# Crystals of space group Pc: lattice parameter a, band gap and density

The table below lists the lattice parameter a, band gap and density of 6 crystals of space group Pc, calculated with r2SCAN+D3(BJ) in VASP.

```
crystal  a (Å)  band gap (eV)  density (g/cm³)
As4SeO    6.20          0.000            5.377
GaSeBr7   6.55          2.407            3.873
Sn2Se3S   6.17          1.031            5.496
As4SeS    6.39          0.000            5.153
GeSeS     6.25          1.860            3.901
SnSeS     6.29          1.776            4.317
```

Where the band gap is larger, the density is usually lower. As4SeS and Sn2Se3S break the rule: Sn2Se3S has a larger band gap (1.031 eV against 0.000 eV) and still a higher density (5.496 g/cm³ against 5.153 g/cm³).